### Computed lattice parameter b and effective electron mass for a set of crystals of space group P1

Each row gives the lattice parameter b and effective electron mass of one of 10 crystals of space group P1, as calculated with r2SCAN+D3(BJ) in the unnamed plane-wave code.

| crystal | b (Å) | electron mass (mₑ) |
|---|---|---|
| GaIn2Se3 | 6.8101 | 0.13 |
| Ge3SnSe2S6 | 6.2347 | 0.45 |
| ZnGa2CdCu2S6 | 6.5886 | 0.17 |
| GaAg2BSeS3 | 5.7500 | 0.21 |
| AsTeS2 | 5.9546 | 0.36 |
| Al3GaTe10 | 8.3008 | 0.46 |
| Zn4SiGe3N8 | 5.4087 | 0.24 |
| AlGa3Te10 | 8.3355 | 0.44 |
| Y5In3O12 | 5.7967 | 0.43 |
| Zr4Se3S5 | 6.4347 | 0.75 |

Here lattice parameter b and effective electron mass vary without a clear connection. For the 5 crystals that contain gallium, the mean effective electron mass is 0.28 mₑ, against 0.45 mₑ for the others. Effective electron mass ranges from 0.13 mₑ for GaIn2Se3 to 0.75 mₑ for Zr4Se3S5.